Below you'll find 8 germanium-doped crystals with their change in volume per atom and distance to the site's neighbours. These are calculated values. The method was r2SCAN+D3(BJ), run in VASP 6.6.1.

| crystal | crystal structure | defect | change in volume (%) | mean distance to neighbours (Å) |
|---|---|---|---|---|
| Sb2TeSe2 | R-3m | Ge-doped, cell of 35 atoms | -2.0 | 2.88 |
| SnS2 | CdI2 type | Ge-doped, cell of 27 atoms | -1.4 | 2.44 |
| Bi4Se3 | R-3m | Ge-doped, cell of 28 atoms | -1.4 | 2.93 |
| Sb2AsS2 | C2/m | Ge-doped, cell of 30 atoms | 0.1 | 2.60 |
| Al2TeSe | P3m1 | Ge-doped, cell of 32 atoms | 0.5 | 2.58 |
| Ga4TeSe2S | P3m1 | Ge-doped, cell of 32 atoms | 0.8 | 2.48 |
| SiS2 | CdI2 type | Ge-doped, cell of 27 atoms | 1.0 | 2.37 |
| SiO2 | I4/mcm | Ge-doped, cell of 24 atoms | 1.1 | 1.78 |

Crystals with a larger change in volume per atom mostly have a smaller distance to the site's neighbours. It is a tendency, not a strict rule. Ge-doped Al2TeSe and Ge-doped SnS2 go against this. Ge-doped Al2TeSe has the larger change in volume per atom, 0.5 % against -1.4 %. Yet its distance to the site's neighbours is larger, 2.58 Å against 2.44 Å.

Averaged over the 4 crystals that contain selenium, the distance to the site's neighbours is 2.72 Å. For the rest it is 2.30 Å. The largest distance to the site's neighbours belongs to Ge-doped Bi4Se3, with 2.93 Å. The smallest belongs to Ge-doped SiO2, with 1.78 Å.